For 12 crystals with the rock-salt structure, the table gives the Fermi velocity and lattice parameter a, as calculated with PBEsol in ABINIT. Unlike the other columns, the mean atomic mass is not a result of the calculations but of the formula.

| crystal | mean Fermi velocity (×10⁵ m/s) | mean atomic mass (u) | a (Å) |
|---|---|---|---|
| CdTe | 5.903 | 120 | 6.0000 |
| ScS | 7.557 | 39 | 5.1459 |
| AlP | 6.637 | 29 | 5.0385 |
| InTe | 10.240 | 121 | 6.1618 |
| BP | 10.949 | 21 | 4.2954 |
| YBi | 7.399 | 149 | 6.2385 |
| HfB | 6.908 | 95 | 4.7940 |
| InSi | 12.482 | 71 | 5.5529 |
| AgF | 2.142 | 63 | 4.8887 |
| LaS | 7.065 | 85 | 5.8034 |
| CoSi | 4.425 | 44 | 4.6117 |
| SnAs | 15.094 | 97 | 5.7157 |

SnAs has the highest Fermi velocity in the table, 15.094 ×10⁵ m/s, and AgF the lowest, 2.142 ×10⁵ m/s. No clear link between lattice parameter a and Fermi velocity is visible here.